# Films that contain tin and their mean nearest-neighbour distance and surface energy

The following table contains calculated values: the mean nearest-neighbour distance and surface energy of 7 films that contain tin, obtained with PET-OMAD-S in UPET 0.3.1.

| crystal | crystal structure | film | mean nearest-neighbour distance (Å) | surface energy (J/m²) |
|---|---|---|---|---|
| Si2Sn(110) | I4_1/amd | 5.2 Å | 2.427 | 1.077 |
| Si3Ge3SnC(010) | Cm | 3.8 Å | 2.178 | 0.980 |
| NiAgSn2(10-10) | P-3m1 | 3.6 Å | 2.561 | 0.899 |
| Pt2Sn3(0001) | P6_3/mmc | 19.5 Å | 2.710 | 0.846 |
| CuAuPdSn2(11-20) | P3m1 | 6.7 Å | 2.634 | 0.790 |
| CuAu2Sn(110) | P4mm | 7.5 Å | 2.679 | 0.577 |
| KSn2AsBr2(11-20) | P-6m2 | 8.3 Å | 2.938 | 0.276 |

Of the crystals listed, KSn2AsBr2(11-20) has the largest mean nearest-neighbour distance, 2.938 Å, and Si3Ge3SnC(010) the smallest, 2.178 Å. As the surface energy increases, the mean nearest-neighbour distance mostly decreases. Not every pair follows this pattern. For Si2Sn(110) the surface energy is 1.077 J/m² and for Si3Ge3SnC(010) it is 0.980 J/m², so Si2Sn(110) has the higher surface energy, yet the mean nearest-neighbour distance of Si2Sn(110), 2.427 Å, is larger than the 2.178 Å of Si3Ge3SnC(010).